# Table of maximum atomic spin moment and density of states near the Fermi level for point defects in crystals that contain zinc

For each of 9 point defects in crystals that contain zinc, the table gives maximum atomic spin moment and density of states near the Fermi level. Values are results of PBEsol calculations carried out with Quantum ESPRESSO 7.5.

| crystal | crystal structure | defect | max. spin moment of an atom (μB) | DOS within 0.4 eV of the Fermi level (states/eV per atom) |
|---|---|---|---|---|
| Mg2ZnAuSn2 | R3m | Mn-doped, cell of 24 atoms | 3.862 | 0.29 |
| Mn2ZnTe3 | P-3m1 | Mn-on-Te antisite (next to 3 Mn and 3 Zn), cell of 24 atoms | 3.703 | 0.61 |
| MnZn | CsCl type | Mn-on-Zn antisite, cell of 32 atoms | 2.828 | 0.68 |
| Na2ZnFeAs2 | P-4m2 | Fe vacancy, cell of 23 atoms | 2.680 | 0.51 |
| ZnRu2Si | P4/mmm | 25% Fe | 1.457 | 0.76 |
| ZnCu | CsCl type | 25% Fe | 1.196 | 0.34 |
| VZn3 | Cu3Au type | Zn vacancy, cell of 31 atoms | 0.616 | 0.58 |
| Mg2ZnCuO4 | P-6m2 | Zn vacancy, cell of 31 atoms | 0.492 | 0.25 |
| ZnNi3 | Cu3Au type | 25% Cu | 0.442 | 1.25 |

No clear dependence of the density of states near the Fermi level on the maximum atomic spin moment can be read from the table. Mn-doped Mg2ZnAuSn2 has the largest maximum atomic spin moment in this set (3.862 μB). The smallest value is that of ZnNi3 with 25% Cu (0.442 μB).